## Point defects in crystals that contain iron, maximum atomic spin moment and density of states near the Fermi level

Below are 13 point defects in crystals that contain iron with their maximum atomic spin moment and density of states near the Fermi level. All values were calculated in the unnamed plane-wave code at the r2SCAN level. Structures were relaxed beforehand with PBEsol.

| crystal | crystal structure | defect | max. spin moment of an atom (μB) | DOS within 0.4 eV of the Fermi level (states/eV per atom) |
|---|---|---|---|---|
| Fe3Sn | Fm-3m | Sn vacancy, cell of 31 atoms | 2.957 | 0.49 |
| MnFeNiPt | P4mm | Ni vacancy, cell of 31 atoms | 3.753 | 0.57 |
| Fe | bcc | Ni-doped, cell of 32 atoms | 2.737 | 0.64 |
| LuFe2 | cubic Laves | H interstitial, cell of 25 atoms | 2.389 | 0.63 |
| Fe2CoNi2 | I4/mmm | Ga-doped, cell of 25 atoms | 2.849 | 0.78 |
| Cr2FeS4 | spinel | Co-doped, cell of 28 atoms | 3.089 | 0.34 |
| MnFe2Co2 | Imm2 | Ir-doped, cell of 35 atoms | 3.015 | 0.98 |
| FeCoB2 | I-4m2 | 25% Cu | 1.524 | 0.39 |
| FeCoB | Ima2 | 25% C | 2.382 | 0.53 |
| MnFe2Co4Ni5 | Pmmm | 12.5% Cu | 3.255 | 0.68 |
| FeNiB2 | I-4m2 | Fe vacancy, cell of 31 atoms | 1.482 | 0.39 |
| FeGe | P2_13 | Co-doped, cell of 32 atoms | 1.764 | 0.68 |
| FeNi | Fmmm | 25% Cu | 2.940 | 0.66 |

Ir-doped MnFe2Co2 has the highest density of states near the Fermi level, at 0.98 states/eV per atom. Co-doped Cr2FeS4 has the lowest, at 0.34 states/eV per atom. No clear trend links the density of states near the Fermi level to the maximum atomic spin moment here. Although the Sn vacancy in Fe3Sn and Ir-doped MnFe2Co2 are close in maximum atomic spin moment, at 2.957 μB and 3.015 μB, their densities of states near the Fermi level of 0.49 states/eV per atom and 0.98 states/eV per atom are well apart.